# A table of volume per atom and density for crystals of space group P-3m1

For this table we took 9 crystals of space group P-3m1 and ran RPBE calculations in VASP to get their volume per atom and density. Unlike the other columns, the mean atomic mass needed no calculation, since the formula fixed it.

| crystal | mean atomic mass (u) | volume per atom (Å³) | density (g/cm³) |
|---|---|---|---|
| Nb4Si2CN | 56.7 | 14.22 | 6.63 |
| SiGe3 | 61.5 | 23.61 | 4.33 |
| BaMg2Sb2 | 85.9 | 34.16 | 4.18 |
| BaMg2As2 | 67.2 | 28.41 | 3.92 |
| HfSiO4 | 45.1 | 23.01 | 3.25 |
| BaMg2P2 | 49.6 | 26.14 | 3.15 |
| SnSiO4 | 35.1 | 22.64 | 2.58 |
| ZrSiO4 | 30.6 | 23.23 | 2.18 |
| TiSiO4 | 23.3 | 20.92 | 1.85 |

- The highest density in the table belonged to Nb4Si2CN (6.63 g/cm³), and the lowest density belonged to TiSiO4 (1.85 g/cm³).
- Crystals whose mean atomic mass was higher usually had a density that was higher as well, with some exceptions.
- One exception was BaMg2Sb2 against Nb4Si2CN. BaMg2Sb2 had the higher mean atomic mass (85.9 u against 56.7 u), yet its density was lower, 4.18 g/cm³ against 6.63 g/cm³.
- The lower density of BaMg2Sb2 compared with Nb4Si2CN came entirely from volume. Its atoms took up 34.16 Å³ each, against 14.22 Å³ for Nb4Si2CN, which outweighed their greater mass.
- Averaged over the 4 crystals that contain oxygen, the density came to 2.46 g/cm³, and over the rest to 4.44 g/cm³.
- In the series BaMg2P2 3.15 g/cm³, BaMg2As2 3.92 g/cm³, BaMg2Sb2 4.18 g/cm³, where only one element changed down a group, the density went up each time.